Table of volume per atom and density for crystals that contain oxygen

Listed are 16 crystals that contain oxygen with their volume per atom and density, as calculated by MACE-MPA-0+D3(BJ) in MACE. The mean atomic mass is not a result of the calculations but follows from the formula.

| crystal | mean atomic mass (u) | volume per atom (Å³) | density (g/cm³) |
|---|---|---|---|
| H2O (P4_2nm) | 6.00 | 6.688 | 1.49 |
| MgZnH4O4 (P2/m) | 15.77 | 8.097 | 3.23 |
| LiNbO3 (Pna2_1) | 29.57 | 10.769 | 4.56 |
| TiSn3O8 (Immm) | 44.33 | 11.894 | 6.19 |
| La2MnZnO6 (R-3) | 49.41 | 12.020 | 6.83 |
| CaYGaO4 (I4mm) | 37.53 | 12.068 | 5.16 |
| BaNaTiNbO6 (F-43m) | 39.71 | 12.779 | 5.16 |
| Zr3HfO8 (Cmmm) | 48.35 | 13.000 | 6.18 |
| MgSn2O5 (Cmcm) | 42.71 | 13.153 | 5.39 |
| Y3GaO6 (Cmc2_1) | 43.24 | 13.432 | 5.35 |
| LaTaO4 (Cmc2_1) | 63.98 | 13.757 | 7.72 |
| Sr3Sn2O7 (I4/mmm) | 51.02 | 14.407 | 5.88 |
| Hg2GeO4 (Fddd) | 76.83 | 15.174 | 8.41 |
| Ba6SiSnO10 (I-42m) | 62.82 | 17.956 | 5.81 |
| SnSiO4 (Ima2) | 35.13 | 23.659 | 2.47 |
| Hf2SnO6 (C222) | 63.52 | 24.401 | 4.32 |

At the ends of the range of the volume per atom stand Hf2SnO6 (24.401 Å³) and H2O (6.688 Å³). A general tendency is seen: as the mean atomic mass becomes higher, the volume per atom mostly becomes larger too. An exception is seen for La2MnZnO6 and SnSiO4: La2MnZnO6 has the higher mean atomic mass of the two (49.41 u against 35.13 u), yet its volume per atom is smaller (12.020 Å³ against 23.659 Å³). For LaTaO4 (63.98 u) and Hf2SnO6 (63.52 u), the mean atomic mass is nearly the same, whereas the volume per atom is 13.757 Å³ for the former and 24.401 Å³ for the latter. Averaged over the 6 crystals that contain tin, the volume per atom is 17.578 Å³. For the remaining crystals the average is 11.778 Å³.